## Values of density of states near the Fermi level and Fermi velocity for crystals of two elements

The 13 crystals of two elements below are listed with their density of states near the Fermi level and Fermi velocity, computed by revPBE in GPAW. Crystal structures were relaxed beforehand with r2SCAN. The mean atomic mass is fixed by the formula and does not depend on the calculations.

| crystal | structure | DOS within 0.2 eV of the Fermi level (states/eV per atom) | mean atomic mass (u) | mean Fermi velocity (×10⁵ m/s) |
|---|---|---|---|---|
| Ca2N | R-3m | 0.3 | 31.39 | 4.70 |
| PdBi | NiAs type | 0.5 | 157.70 | 8.52 |
| WMo | Cmme | 0.6 | 139.90 | 7.21 |
| Mo2N | R-3m | 0.6 | 68.64 | 3.95 |
| GaMo3 | Cmmm | 0.6 | 89.39 | 5.23 |
| AgMo | Cmme | 0.6 | 101.91 | 5.56 |
| NbMo | Cmme | 0.7 | 94.43 | 6.06 |
| Ta3Ga | Cmmm | 0.9 | 153.14 | 4.24 |
| NaS | CsCl type | 0.9 | 27.52 | 4.93 |
| V3Ga | Cmmm | 1.0 | 55.64 | 2.98 |
| Ti3Ga | P4/mmm | 1.4 | 53.33 | 2.52 |
| TiMo | Cmme | 1.4 | 71.91 | 2.86 |
| TiMo | CsCl type | 1.8 | 71.91 | 4.10 |

A higher Fermi velocity mostly goes with a lower density of states near the Fermi level in these crystals. An exception is NbMo: its Fermi velocity is higher than that of Ca2N (6.06 ×10⁵ m/s against 4.70 ×10⁵ m/s), yet its density of states near the Fermi level is higher (0.7 states/eV per atom against 0.3 states/eV per atom). TiMo (CsCl type) has the highest density of states near the Fermi level in the table, 1.8 states/eV per atom. The lowest is that of Ca2N, 0.3 states/eV per atom.